Results for crystals that contain cadmium: minimum direct gaps

This table holds the calculated minimum direct gaps of 8 crystals that contain cadmium. The calculations were done in GPAW at the r2SCAN level. Before these calculations, all structures were relaxed with PBE+D3(BJ). No calculation is involved in the mean atomic mass. It is fixed by the formula.

| crystal | mean atomic mass (u) | minimum direct gap (eV) |
|---|---|---|
| Cd2AsI (R3m) | 106.66 | 0.167 |
| Cd2PI (P3m1) | 95.67 | 0.433 |
| CdSnO2 (P4mm) | 65.78 | 1.277 |
| CdHgBr4 (P-4m2) | 105.44 | 2.160 |
| CdI2 (P6_3mc) | 122.07 | 2.744 |
| CdCl2 (R-3m) | 61.10 | 4.259 |
| ZnCdCl4 (P2/m) | 53.27 | 4.341 |
| ZnCdCl4 (C2/m) | 53.27 | 4.486 |

ZnCdCl4 (C2/m) has the largest minimum direct gap of all entries (4.486 eV), while Cd2AsI has the smallest (0.167 eV). Crystals with a higher mean atomic mass mostly have a smaller minimum direct gap. CdI2 and Cd2PI go against this tendency. With a mean atomic mass of 122.07 u, CdI2 is above Cd2PI (95.67 u), while the minimum direct gap of CdI2, 2.744 eV, is larger than that of Cd2PI, 0.433 eV.